Below are density of states near the Fermi level and maximum atomic spin moment for 9 point defects in crystals that contain arsenic. All numbers come from our own r2SCAN calculations in the unnamed plane-wave code. We take structures that were relaxed beforehand with PBE, not with the method of these calculations.

```
crystal    crystal structure                                              defect  DOS within 0.4 eV of the Fermi level (states/eV per atom)  max. spin moment of an atom (μB)
Fe4AsP                  P4mm                                            12.5% Zn                                                      0.859                             2.748
FeReAs                 P-62m                          Sn-doped, cell of 27 atoms                                                      0.767                             1.749
AlFe6AsN2              I-42m  Al-on-Fe antisite (13-fold site), cell of 40 atoms                                                      0.684                             2.025
Ca3VAs2C               P-6m2                  As-on-C antisite, cell of 28 atoms                                                      0.559                             1.586
FeMoAs2               Pmn2_1                                               25% W                                                      0.517                             2.439
KMn2As2               I4/mmm                          Cu-doped, cell of 25 atoms                                                      0.463                             3.654
CrNiAs                 P-62m                          Ga-doped, cell of 27 atoms                                                      0.421                             3.289
MnCuAs                  Pnma                 Cu-on-As antisite, cell of 24 atoms                                                      0.397                             4.072
Cu2As2O7                  C2                                              25% Ag                                                      0.041                             0.711
```

The maximum atomic spin moment spans from 0.711 μB for Cu2As2O7 with 25% Ag to 4.072 μB for the Cu-on-As antisite in MnCuAs. For this set, knowing the density of states near the Fermi level tells us little about the maximum atomic spin moment.